Calculated formation energy and mean nearest-neighbour distance of crystals that contain tin

Consider the 9 crystals that contain tin in the table below, whose formation energy and mean nearest-neighbour distance have been obtained from PET-OMAD-S calculations run in UPET.

\begin{tabular}{lrrr}
\hline
crystal & structure & formation energy (eV/atom) & mean nearest-neighbour distance (Å) \\
\hline
Si5Sn3 & I-42m & 0.2834 & 2.593 \\
Sn9C & Cm & 0.2794 & 2.579 \\
ZnSnSeC & I2\_12\_12\_1 & 0.2722 & 2.203 \\
Sn3N4 & P6\_3 & 0.1991 & 2.032 \\
Ge2SnPb & P-4m2 & 0.1566 & 2.680 \\
Mg8Ge3Sn & Pm-3m & -0.2579 & 2.784 \\
SnPb4Se5 & R-3m & -0.5117 & 3.029 \\
ZrSn2 & Fddd & -0.5295 & 2.950 \\
CsSnIBrCl & P4/mmm & -1.2628 & 3.098 \\
\hline
\end{tabular}

The mean nearest-neighbour distance ranges from 2.032 Å for Sn3N4 up to 3.098 Å for CsSnIBrCl. The mean nearest-neighbour distance and the formation energy tend to move in opposite directions: where the mean nearest-neighbour distance is larger, the formation energy is usually lower. Si5Sn3 and Sn3N4 go against this tendency. Si5Sn3 has the larger mean nearest-neighbour distance (2.593 Å against 2.032 Å), yet its formation energy is higher: 0.2834 eV/atom against 0.1991 eV/atom.